# Calculated density of states near the Fermi level and volume per atom for crystals that contain tantalum

We calculated the density of states near the Fermi level and volume per atom of 8 crystals that contain tantalum with rev-vdW-DF2, using CP2K 2026.2. The results are collected in the table.

| crystal | DOS within 0.2 eV of the Fermi level (states/eV per atom) | volume per atom (Å³) |
|---|---|---|
| TiTaCo2Ru2 (Imm2) | 1.248 | 13.8 |
| ScTaTe2Se2 (P-6m2) | 0.958 | 26.4 |
| TaNbW2 (Cmm2) | 0.671 | 16.8 |
| HfTaSnSe6 (P3m1) | 0.297 | 24.9 |
| TaP (P-62m) | 0.401 | 17.9 |
| TaMoTe3S (P3m1) | 0.604 | 25.0 |
| TaSiP (P4/nmm) | 0.236 | 15.2 |
| TaBiP2Cl2 (P-6m2) | 0.598 | 21.2 |

In this table, the volume per atom and the density of states near the Fermi level showed no clear relation to each other. ScTaTe2Se2 came out with the largest volume per atom, 26.4 Å³, while TiTaCo2Ru2 had the smallest volume per atom, 13.8 Å³.